**Calculated substitution energy, change in volume per atom and distance to the site's neighbours for point defects in crystals that contain sulfur**

Below you will find substitution energy, change in volume per atom and distance to the site's neighbours of 13 point defects in crystals that contain sulfur. The numbers come from SevenNet-l3i5 calculations run in SevenNet 0.13.0.

```
crystal      crystal structure                                                                defect  substitution energy (eV)  change in volume (%)  mean distance to neighbours (Å)
ZnS                   wurtzite                                             N-doped, cell of 36 atoms                      2.80                 −2.43                             1.96
Cd2SeS                    P3m1  Cu-doped, −2.4% biaxial strain in the (0001) plane, cell of 36 atoms                      1.03                 −1.14                             2.39
Cu3TeS3Cl                  R3m  Se-doped, +0.8% biaxial strain in the (0001) plane, cell of 32 atoms                      1.03                 −0.25                             2.40
Zn6SeS5                   P3m1                                            Al-doped, cell of 36 atoms                     −0.40                  0.15                             2.31
Zn3Hg3SeS5                P3m1                                            Ga-doped, cell of 36 atoms                      0.39                  0.35                             2.38
LiGaS2                   P-3m1                                             P-doped, cell of 36 atoms                      1.70                  0.44                             2.55
TaBiSN2                  P-6m2                                            Pb-doped, cell of 30 atoms                      0.11                  0.91                             2.54
CuInS2                   I-42d                                            Se-doped, cell of 32 atoms                      0.12                  0.99                             2.55
ZnGeCS              I2_12_12_1                                            Se-doped, cell of 32 atoms                      0.49                  1.17                             2.48
Mg3Pb4Se4S3                R3m                                            Sb-doped, cell of 42 atoms                      1.80                  1.31                             3.05
Zn4SO3                   P-43m                                             F-doped, cell of 32 atoms                     −0.92                  1.69                             2.31
Cd3Se2S                  P-3m1                                            Sb-doped, cell of 24 atoms                      1.60                  3.65                             2.92
LaS2                    P2_1/c                                            Sb-doped, cell of 24 atoms                      3.35                  3.91                             3.15
```

Sb-doped LaS2 comes out on top for change in volume per atom with 3.91 %, while N-doped ZnS sits at the bottom with −2.43 %. Sorting by distance to the site's neighbours mostly sorts by change in volume per atom as well: crystals with a larger distance to the site's neighbours generally show a larger change in volume per atom. P-doped LiGaS2 goes against this: its distance to the site's neighbours is larger than that of F-doped Zn4SO3 (2.55 Å against 2.31 Å), yet its change in volume per atom is smaller (0.44 % against 1.69 %). For the record, the defects carry no charge, and the energies assume atoms are exchanged with the pure elements.